The table summarizes SCAN results from VASP 6.6.1 for the minimum direct gaps of 8 crystals of four elements. The crystal structures had been relaxed beforehand with r2SCAN. Unlike the other columns, the mean atomic mass comes from the formula alone rather than from the calculations.

```json
[
  {"crystal": "Sn2Pb3Se4S (Cm)", "mean atomic mass (u)": 121, "minimum direct gap (eV)": 0.3},
  {"crystal": "Al8Sb3As3P2 (P3m1)", "mean atomic mass (u)": 54, "minimum direct gap (eV)": 0.5},
  {"crystal": "NaHf2AlO6 (P4/mmm)", "mean atomic mass (u)": 50, "minimum direct gap (eV)": 0.7},
  {"crystal": "K2TaNbO6 (P4/mmm)", "mean atomic mass (u)": 45, "minimum direct gap (eV)": 2.3},
  {"crystal": "Sr2NbAlO6 (P4/mmm)", "mean atomic mass (u)": 39, "minimum direct gap (eV)": 1.4},
  {"crystal": "SrCaTi2O6 (Amm2)", "mean atomic mass (u)": 32, "minimum direct gap (eV)": 2.9},
  {"crystal": "Sc2AlGaN4 (I-4)", "mean atomic mass (u)": 30, "minimum direct gap (eV)": 3.3},
  {"crystal": "NaHSO4 (P2_1/c)", "mean atomic mass (u)": 17, "minimum direct gap (eV)": 6.4}
]
```

The minimum direct gap spans from 0.3 eV for Sn2Pb3Se4S up to 6.4 eV for NaHSO4. There is a general trend for the mean atomic mass to be lower where the minimum direct gap is larger. K2TaNbO6 does not fit this tendency: its minimum direct gap is larger than that of Sr2NbAlO6 (2.3 eV against 1.4 eV), yet its mean atomic mass is higher (45 u against 39 u).